Effective hole mass and mean nearest-neighbour distance across crystals of four elements

Unnamed-code calculations at the rVV10 level gave the effective hole mass and mean nearest-neighbour distance of the 9 crystals of four elements listed here. Whether every crystal listed can be made is not settled by these calculations. Some are known only on paper.

| crystal | hole mass (mₑ) | mean nearest-neighbour distance (Å) |
|---|---|---|
| W2Mo2TeSe7 (Cm) | 1.046 | 2.585 |
| WMo3Te5S3 (Cm) | 1.920 | 2.569 |
| Mo2TeSeS2 (P3m1) | 0.945 | 2.521 |
| Ge2Sn2Te3S3 (P2_1) | 0.711 | 2.477 |
| AlGaS2Br2 (Pmm2) | 0.649 | 2.469 |
| GaBPN (P-6m2) | 0.258 | 1.862 |
| Al2GaB3N6 (P-6m2) | 0.535 | 1.678 |
| H4SeCN2 (Pmc2_1) | 1.071 | 1.174 |
| H4CSN2 (P2_1/c) | 3.060 | 1.153 |

The largest mean nearest-neighbour distance belongs to W2Mo2TeSe7, the smallest to H4CSN2. No clear trend links mean nearest-neighbour distance and effective hole mass across these crystals.